### Minimum direct gaps of crystals that contain antimony

For 20 crystals that contain antimony, the table gives minimum direct gaps as calculated with r2SCAN+D4 in VASP. Relaxation of the structures was done separately, with PBEsol. The mean atomic mass is not a calculated result but follows from the formula.

```
crystal      structure  mean atomic mass (u)  minimum direct gap (eV)
Bi3Sb5             R3m                154.47                      0.2
BiSb3Te4Se2         Cm                124.26                      0.2
BaCd2Sb2         P-3m1                121.13                      0.3
InAlSb2           P3m1                 96.33                      0.9
Rb3Sb         P6_3/mmc                 94.54                      0.6
AlGa4Sb5           R3m                 91.47                      0.6
Al2GaInSb4        Pmm2                 90.69                      1.0
AlIn2SbAs2        Imm2                 88.04                      0.4
In3SbS3            R3c                 80.34                      1.3
Ag3SbS3            R3c                 77.36                      1.2
Ca3Sb2           P-3m1                 72.75                      1.3
CuSbSeO            R3m                 70.07                      1.2
Mg3Sb2           P-3m1                 63.29                      1.7
NaSbSeO            R3m                 59.93                      2.0
In3SbO6             R3                 56.22                      2.0
LiSbSeO            R3m                 55.92                      2.2
Al2SbP             R3m                 51.67                      0.9
K3SbS3             R3c                 47.89                      3.0
Na3SbS3            R3c                 40.99                      3.0
Li3SbS3            R3c                 34.11                      2.9
```

As a rule, where the minimum direct gap is larger, the mean atomic mass is lower. Exceptions exist. For In3SbS3, the minimum direct gap is 1.3 eV and the mean atomic mass 80.34 u, for Al2SbP they are 0.9 eV and 51.67 u, so the minimum direct gap of In3SbS3 is larger while its mean atomic mass is higher. For the 5 crystals that contain sulfur, the mean minimum direct gap is 2.3 eV. For the rest it is 1.0 eV.